# Calculated elastic constant C12, elastic constant C13 and Poisson's ratio of crystals that contain tin

Listed below are 11 crystals that contain tin together with their elastic constant C12, elastic constant C13 and Poisson's ratio. These values were obtained from calculations with PBEsol performed in the unnamed plane-wave code. The mean atomic mass is listed for reference. It was not computed. It is fixed by the formula.

```
crystal	structure	C12 (GPa)	mean atomic mass (u)	C13 (GPa)	Poisson's ratio
CdSn4Se5	I4/m	40.0	98	15	0.300
Si3Ge3Sn2	P3m1	45.3	67	30	0.258
Si3Sn	P3m1	52.5	51	33	0.264
Zn2SiSnP4	I-4	59.0	50	61	0.261
Zn2SnS3	P-3m1	64.0	58	60	0.317
InAu2SnSb	P3m1	69.4	150	71	0.457
Ba2ZrSnO6	P4/mmm	83.0	58	86	0.245
SrCaSn2O6	P4/mmm	84.0	46	82	0.266
Sn3N4	P31c	90.9	59	85	0.335
AuRhSn2	P-3m1	113.1	134	84	0.358
HfSnO4	P-42_1m	177.6	60	152	0.302
```

For HfSnO4 the elastic constant C13 is 152 GPa. No crystal in the table goes above that. For CdSn4Se5 it is 15 GPa, and none goes below. The elastic constant C12 and the elastic constant C13 tend to rise together in this table. A crystal with a higher elastic constant C12 will most often have a higher elastic constant C13. A few may break the pattern. Here is a case that breaks the rule. AuRhSn2 has an elastic constant C12 of 113.1 GPa, Ba2ZrSnO6 one of 83.0 GPa. So the elastic constant C12 is higher for AuRhSn2. Its elastic constant C13 is 84 GPa, though, and that is lower than 86 GPa for Ba2ZrSnO6. Look at the 3 crystals that contain oxygen. On average their elastic constant C13 is 107 GPa. For all the others it is 55 GPa.